**Minimum optical phonon frequency and maximum zone-centre phonon frequency without LO shift of crystals of two elements**

For 11 crystals of two elements, the table gives the minimum optical phonon frequency and maximum zone-centre phonon frequency without LO shift as calculated in LAMMPS at the Tersoff level. No calculation is needed for the mean atomic mass, since the formula determines it.

```
crystal  structure  mean atomic mass (u)  min. optical phonon at Γ (cm⁻¹)  max. phonon at Γ, no LO shift (cm⁻¹)
Si3C5        P-43m                 18.04                              730                                  2154
SiC           P3m1                 20.05                              194                                   990
Si3Ge           C2                 39.22                              151                                   563
SiO2         I-42d                 20.03                              140                                  1230
Si5Ge3          Cm                 44.79                              136                                   512
SiGe5         Imm2                 65.21                              134                                   427
SiGe7         Amm2                 67.06                              110                                   419
Si7Ge3        Imm2                 41.45                              102                                   525
GaAs      wurtzite                 72.32                               96                                   349
Si5Ge        P-3m1                 35.51                               64                                   528
Si5Ge9         R3m                 56.72                               49                                   501
```

Of all entries, Si3C5 has the highest maximum zone-centre phonon frequency without LO shift (2154 cm⁻¹) and GaAs the lowest maximum zone-centre phonon frequency without LO shift (349 cm⁻¹). There is a tendency for the maximum zone-centre phonon frequency without LO shift to be lower when the mean atomic mass is higher.

Si3Ge and Si5Ge go against this tendency. Si3Ge has the higher mean atomic mass (39.22 u against 35.51 u), yet its maximum zone-centre phonon frequency without LO shift is higher: 563 cm⁻¹ against 528 cm⁻¹. The mean maximum zone-centre phonon frequency without LO shift is 496 cm⁻¹ among the 7 crystals that contain germanium and 1181 cm⁻¹ among the rest.